The table below lists the Debye temperature and mean nearest-neighbour distance of 16 crystals of three elements, as calculated with r2SCAN in the unnamed code.

```
crystal   structure  elastic Debye temperature (K)  mean nearest-neighbour distance (Å)
GaIn3Sb4      P-43m                            210                                2.743
Al3PN2         P3m1                            705                                1.965
ScHfN2       P4/mmm                            665                                2.249
Ga2InN3        Imm2                            526                                1.977
RuTeSe       Pmn2_1                            375                                2.523
IrRu3O8        Immm                            552                                1.940
ScAlO3          R3c                            804                                1.910
Zn3Te2Se       P3m1                            243                                2.548
ZrSO          P2_13                            459                                2.254
ThAsTe       P4/nmm                            233                                3.118
SrCa2F6       P-3m1                            451                                2.358
ScAlN2        P-4m2                            635                                1.969
Mg2AsH       P4/mmm                            490                                2.273
Mg2Ni3B        R-3m                            562                                2.315
GeSnO4         Cmmm                            636                                1.921
Y3CdN         Pm-3m                            389                                2.611
```

Of the crystals listed, ScAlO3 has the highest Debye temperature, at 804 K, and GaIn3Sb4 the lowest, at 210 K. As a rule, the crystals with the higher Debye temperature are those with the smaller mean nearest-neighbour distance. An exception is found in ScHfN2 and IrRu3O8: ScHfN2 has the higher Debye temperature of the two (665 K against 552 K), yet its mean nearest-neighbour distance is larger than that of IrRu3O8 (2.249 Å against 1.940 Å). A mean Debye temperature of 715 K is found for the 3 crystals that contain aluminium, compared with 445 K for the rest.